We computed the density and lattice parameter a of 9 crystals with the rock-salt structure with SVWN5 in VASP. The values are listed below. Unlike the other columns, the mean atomic mass does not come from the calculations but simply from the formula.

| crystal | density (g/cm³) | mean atomic mass (u) | a (Å) |
|---|---|---|---|
| PbSe | 8.6 | 143.1 | 6.040 |
| PbTe | 8.6 | 167.4 | 6.379 |
| PbS | 8.0 | 119.6 | 5.845 |
| NiO | 7.5 | 37.3 | 4.044 |
| FeO | 6.9 | 35.9 | 4.106 |
| EuS | 6.9 | 92.0 | 5.623 |
| SnTe | 6.8 | 123.2 | 6.233 |
| SrO | 5.3 | 51.8 | 5.074 |
| KF | 2.8 | 29.0 | 5.165 |

In most cases, a higher mean atomic mass goes together with a higher density. SnTe is an exception to this trend: its mean atomic mass is higher than that of NiO (123.2 u against 37.3 u), yet its density is lower (6.8 g/cm³ against 7.5 g/cm³).

SnTe is less dense than NiO despite its heavier atoms. The reason is the volume per atom, 30.27 Å³ compared with 8.27 Å³, and because density is mean atomic mass divided by this volume, nothing else is needed to explain it. SrO and FeO are likewise an exception, since SrO has the higher mean atomic mass, 51.8 u compared with 35.9 u, but a density that is lower: 5.3 g/cm³ compared with 6.9 g/cm³. Its heavier atoms would make SrO denser, but its volume per atom of 16.33 Å³, against 8.65 Å³ for FeO, more than offsets this. Density is mean atomic mass divided by volume per atom, which explains the result completely. Averaged over the 3 crystals that contain lead, the density is 8.4 g/cm³. For the others, the mean is 6.0 g/cm³.